## The effective hole mass and minimum direct gap of crystals of space group C2

Using the unnamed code with PBEsol, the effective hole mass and minimum direct gap were computed for 10 crystals of space group C2. The table below summarises the results.

\begin{tabular}{lrr}
\hline
crystal & hole mass (mₑ) & minimum direct gap (eV) \\
\hline
AlGaCu2Te2Se2 & 0.17 & 0.40 \\
GeC3O8 & 2.08 & 4.17 \\
Cu2B2SeS3 & 0.44 & 1.45 \\
SnC2O6 & 2.05 & 3.28 \\
Ga2Cu2Te3S & 0.18 & 0.41 \\
NaLiIn4Ag2S8 & 0.51 & 1.10 \\
Zn6TeS5 & 0.34 & 1.61 \\
LiAsP3HO10 & 1.24 & 4.48 \\
ZnAg2SiSe2S2 & 0.98 & 0.82 \\
Zn5Te2S3 & 0.30 & 1.48 \\
\hline
\end{tabular}

The effective hole mass ranged from 0.17 mₑ for AlGaCu2Te2Se2 to 2.08 mₑ for GeC3O8. Crystals with a larger effective hole mass tended to have a larger minimum direct gap as well. This tendency did not hold for ZnAg2SiSe2S2 and Zn6TeS5. Although ZnAg2SiSe2S2 had the larger effective hole mass (0.98 mₑ against 0.34 mₑ), its minimum direct gap of 0.82 eV was smaller than the 1.61 eV of Zn6TeS5. For the 3 crystals in the table that contain oxygen, the effective hole mass averaged 1.79 mₑ. The remaining crystals averaged 0.42 mₑ.